## Data set: Grüneisen parameter and mean nearest-neighbour distance of crystals of the Cu3Au type

Included here are 11 crystals of the Cu3Au type, each with its Grüneisen parameter and mean nearest-neighbour distance. The calculations were carried out in UPET 0.3.1 at the PET-OMAD-S level.

```
crystal	Grüneisen parameter at 300 K	mean nearest-neighbour distance (Å)
TiPd3	2.58	2.73
Ag3Au	2.35	2.87
Cu3Au	2.53	2.62
ScAl3	1.69	2.88
TiRh3	2.08	2.68
LuPt3	2.31	2.85
Pt3Rh	2.45	2.74
Pt3Pb	3.29	2.88
NbRh3	2.33	2.72
VRh3	2.39	2.65
TaRh3	2.11	2.72
```

The Grüneisen parameter of a crystal here gives little indication of its mean nearest-neighbour distance.